We calculated the maximum zone-centre phonon frequency without LO shift, Poisson's ratio, longitudinal speed of sound and elastic constant C13 of 6 crystals of three elements with MACE-MPA-0 in MACE. The results are collected in the table below.

| crystal | structure | max. phonon at Γ, no LO shift (cm⁻¹) | Poisson's ratio | longitudinal speed of sound (km/s) | C13 (GPa) |
|---|---|---|---|---|---|
| InCoCu | P3m1 | 195.0 | 0.40 | 4.116 | 75.19 |
| AlNiCu2 | R-3m | 313.6 | 0.31 | 5.426 | 79.44 |
| AlGaS3 | R-3 | 353.2 | 0.38 | 5.821 | 48.41 |
| HfVN2 | P4/mmm | 464.4 | 0.31 | 6.107 | 144.36 |
| ScInN2 | P4/mmm | 466.6 | 0.24 | 7.252 | 110.78 |
| Zr3CN2 | P-3m1 | 547.8 | 0.24 | 8.258 | 159.23 |

In general, the longitudinal speed of sound is lower where the Poisson's ratio is higher, although there are exceptions. The tendency does not hold for AlGaS3 and AlNiCu2. For AlGaS3, the Poisson's ratio is 0.38 and the longitudinal speed of sound is 5.821 km/s. For AlNiCu2, they are 0.31 and 5.426 km/s. So AlGaS3 has the higher Poisson's ratio but the higher longitudinal speed of sound. If we take the 3 crystals that contain nitrogen, their average Poisson's ratio is 0.26. The remaining crystals average 0.36.